## A computational survey of formation energy, density of states near the Fermi level and mean nearest-neighbour distance in crystals that contain lanthanum

I calculated the formation energy, density of states near the Fermi level and mean nearest-neighbour distance of 9 crystals that contain lanthanum with LDA in Quantum ESPRESSO and list the results in the table below.

```
crystal             formation energy (eV/atom)  DOS within 0.2 eV of the Fermi level (states/eV per atom)  mean nearest-neighbour distance (Å)
LaAu (CsCl type)                       -0.7325                                                       0.91                                3.186
LaZn (CsCl type)                       -0.2720                                                       0.97                                3.153
La2ScV (Pmm2)                           0.5092                                                       1.31                                3.094
LiLaVAs2 (Pmmm)                        -0.6863                                                       0.66                                2.632
LaSc3C (Pm-3m)                         -0.1029                                                       1.26                                2.501
LaNi2P2 (I4/mmm)                       -1.0905                                                       0.35                                2.420
Sr2LaHfO6 (Fm-3m)                      -3.1612                                                       0.60                                2.245
La2ScTiO6 (P4/mmm)                     -3.6592                                                       0.37                                2.113
La2TiMnO6 (Fm-3m)                      -3.3053                                                       0.29                                2.049
```

In terms of mean nearest-neighbour distance, LaAu (3.186 Å) and La2TiMnO6 (2.049 Å) mark the two ends of the set. As a rule, though not without exceptions, the crystals with a higher density of states near the Fermi level are also those whose mean nearest-neighbour distance is larger. An exception is found for La2ScV and LaAu: the density of states near the Fermi level of La2ScV is higher (1.31 states/eV per atom against 0.91 states/eV per atom), yet its mean nearest-neighbour distance is smaller (3.094 Å against 3.186 Å).